I calculated the formation energies of 9 crystals of four elements with r2SCAN, using GPAW 26.7.0, and the values are collected below. The mean atomic mass requires no calculation beyond the formula itself.

| crystal | structure | mean atomic mass (u) | formation energy (eV/atom) |
|---|---|---|---|
| In2NiAgAu | P3m1 | 119 | −0.077 |
| Zn3Hg5Se4S4 | Cm | 103 | −0.470 |
| Pd2Pt2Si3Ge | Pm | 95 | −0.555 |
| Mg3Zn2CdTe6 | P3m1 | 90 | −0.792 |
| Hf2TaNbN4 | P3m1 | 86 | −1.532 |
| TiAlCoPt | Pmmm | 82 | −0.657 |
| Cs3P2Br7Cl2 | Cm | 78 | −1.294 |
| TiNbCN | P3m1 | 42 | −1.161 |
| YMg2NbO6 | Cc | 33 | −3.109 |

Broadly, the mean atomic mass rises with the formation energy across the table, though not in every case. Compared with Hf2TaNbN4, TiNbCN has a higher formation energy (−1.161 eV/atom against −1.532 eV/atom) and still a mean atomic mass that is lower (42 u against 86 u).